For 15 crystals that contain cobalt, the mean nearest-neighbour distance and density given below were computed with UPET 0.3.1 at the PET-OMat-S level. The mean atomic mass requires no calculation and is obtained from the chemical formula.

| crystal | structure | mean atomic mass (u) | mean nearest-neighbour distance (Å) | density (g/cm³) |
|---|---|---|---|---|
| FeCoPt2 | Heusler | 126 | 2.62 | 15.1 |
| FeCoRuGe | F-43m | 72 | 2.55 | 9.4 |
| Nb6Co7 | R-3m | 75 | 2.54 | 9.0 |
| CoNiPd | P3m1 | 75 | 2.50 | 9.9 |
| Ta4Co7Ag | C2/m | 104 | 2.50 | 13.0 |
| Nb2Co9W | R3m | 75 | 2.49 | 10.5 |
| Co3Ag | Pmmn | 71 | 2.48 | 9.3 |
| TaAl2Co3 | Cm | 69 | 2.47 | 8.8 |
| CoPd2RuSi8 | P4mm | 50 | 2.41 | 5.5 |
| Zn2CdCo6Si3 | Cmmm | 57 | 2.41 | 8.0 |
| CoPd5Si2Ge | Amm2 | 80 | 2.40 | 9.3 |
| Co6Rh | Cmcm | 65 | 2.36 | 8.9 |
| CoNiSi2 | Pmc2_1 | 43 | 2.28 | 6.1 |
| Fe14CoNiN4 | I4/mmm | 48 | 2.05 | 7.3 |
| LiCoPO4 | I-4 | 23 | 1.69 | 3.1 |

In general, the mean atomic mass is higher where the density is higher, although the relation is not strict. This tendency is not without exceptions. Although FeCoRuGe has the higher density (9.4 g/cm³ against 9.0 g/cm³ for Nb6Co7), its mean atomic mass of 72 u is lower than that of Nb6Co7, 75 u. The atoms of Nb6Co7 are heavier on average than those of FeCoRuGe, yet Nb6Co7 is less dense. The explanation lies in the space they occupy, since the volume per atom of 13.77 Å³ for Nb6Co7 exceeds the 12.76 Å³ of FeCoRuGe. The highest density in the table, 15.1 g/cm³, belongs to FeCoPt2, and the lowest, 3.1 g/cm³, to LiCoPO4.